# Notes on crystals with the Heusler structure: lattice parameter a and density

Below you find the lattice parameter a and density for 16 crystals with the Heusler structure. The numbers are calculated values. We used PET-OMAD-S in UPET. The mean atomic mass is not a calculated result. It follows from the formula.

```
crystal	mean atomic mass (u)	a (Å)	density (g/cm³)
LuPd2Sb	127	6.65	11.495
TaInRu2	124	6.30	13.252
LiTiPt2	111	6.07	13.183
LiPd2Bi	107	6.45	10.613
Ti2PtMo	97	6.22	10.686
LaMgAg2	95	7.20	6.745
LiLuCu2	77	6.39	7.862
ZnCu2Pd	75	5.87	9.800
AlGaRu2	75	5.96	9.368
Al2CdPd	68	6.37	7.022
LiTiPd2	67	6.08	7.907
Al2RhRu	64	5.94	8.190
LiGa2Pd	63	6.08	7.468
LiNi2Sn	61	5.92	7.796
V2CrFe	52	5.70	7.536
VAlFe2	47	5.64	7.021
```

The largest lattice parameter a belongs to LaMgAg2 (7.20 Å). The smallest lattice parameter a belongs to VAlFe2 (5.64 Å). Crystals with a larger lattice parameter a tend to have a higher mean atomic mass as well. Take Al2CdPd and LiTiPt2. The lattice parameter a of Al2CdPd is larger, 6.37 Å against 6.07 Å. But its mean atomic mass is lower, 68 u against 111 u. Here is a pair with almost the same lattice parameter a: LiTiPt2 at 6.07 Å, LiGa2Pd at 6.08 Å. The mean atomic mass tells them apart. It is 111 u for LiTiPt2 and 63 u for LiGa2Pd.